A comparison of change in volume per atom and distance to the site's neighbours across point defects in crystals that contain gallium

Here we consider 12 point defects in crystals that contain gallium and report their change in volume per atom and distance to the site's neighbours, which were calculated at the PBEsol level with GPAW 26.7.0.

```
crystal      crystal structure                                                                 defect  change in volume (%)  mean distance to neighbours (Å)
Ga2CS                       Cm  Zn-doped, +3.6% biaxial strain in the (10-10) plane, cell of 32 atoms                -0.536                             2.08
Ga4InAs5                   I-4                                                                 25% Be                -6.083                             2.25
BaGa4Se7                    Pc                                              S-doped, cell of 24 atoms                -1.141                             2.37
Ga2SbAs                  P-4m2                                             Ge-doped, cell of 32 atoms                -0.194                             2.46
Ga3Sb2As                Cmc2_1                                                               16.7% Si                -0.135                             2.56
Ga2In2SbAs3                R3m                                             Mg-doped, cell of 32 atoms                -0.485                             2.56
AlGa2As3                  Imm2   Sn-doped, +0.75% biaxial strain in the (001) plane, cell of 30 atoms                 1.246                             2.58
AlGa2InAs4                P3m1                                                                 25% Sn                 3.878                             2.69
GaAlSb2                  P-4m2                                             Bi-doped, cell of 32 atoms                 0.594                             2.72
Ga2InSbAs2                P3m1                                                                 25% Cd                 1.787                             2.73
ZnGaInTe4                  I-4                                             Ag-doped, cell of 35 atoms                -0.351                             2.73
Ga2InSb3                  P3m1                                             Sn-doped, cell of 24 atoms                 1.092                             2.82
```

On the whole, the distance to the site's neighbours is larger where the change in volume per atom is larger, although the trend is not strict. An example of an exception is provided by Sn-doped AlGa2As3 and Ag-doped ZnGaInTe4. The change in volume per atom is larger for Sn-doped AlGa2As3 (1.246 %) than for Ag-doped ZnGaInTe4 (-0.351 %), but the distance to the site's neighbours is smaller for Sn-doped AlGa2As3, at 2.58 Å against 2.73 Å. At one end of the range stands AlGa2InAs4 with 25% Sn, with a change in volume per atom of 3.878 %, and at the other Ga4InAs5 with 25% Be, with -6.083 %. If we separate the 3 crystals that contain aluminium from the rest, their mean change in volume per atom is 1.906 %, against -0.672 % for the others.